Computed minimum direct gap and lattice parameter a for crystals with the spinel structure

The entries in the table are the minimum direct gap and lattice parameter a of 13 crystals with the spinel structure, computed with LDA in VASP. The mean atomic mass is simply obtained from the formula, whereas the other values come from the calculations.

```
crystal  minimum direct gap (eV)    a (Å)  mean atomic mass (u)
Y2CdSe4                      0.4  11.5123                    87
Lu2CdS4                      0.8  10.8651                    84
In2CdS4                      1.3  10.7637                    67
ZnIn2S4                      1.4  10.4946                    60
Y2CdS4                       0.9  11.0418                    60
ZnIn2O4                      1.4   8.8430                    51
Sc2CdS4                      0.7  10.5809                    47
MgRh2O4                      1.0   8.4571                    42
ZnGa2O4                      2.9   8.2668                    38
MgGa2O4                      3.5   8.2858                    33
ZnAl2O4                      4.2   8.0253                    26
Al2CoO4                      0.5   8.0095                    25
MgAl2O4                      5.5   8.0388                    20
```

As a rule, though not always, a crystal with a larger lattice parameter a also has a higher mean atomic mass. Y2CdS4 and In2CdS4 show that the rule can fail. The lattice parameter a is larger for Y2CdS4 (11.0418 Å) than for In2CdS4 (10.7637 Å), whereas the mean atomic mass is lower for Y2CdS4 (60 u) than for In2CdS4 (67 u). Averaged over the 7 crystals that contain oxygen, the lattice parameter a is 8.2752 Å. For the remaining crystals the mean is 10.8764 Å. Only one element differs between the members of the series ZnAl2O4 8.0253 Å, ZnGa2O4 8.2668 Å, ZnIn2O4 8.8430 Å, moving down a group, and the lattice parameter a increases throughout.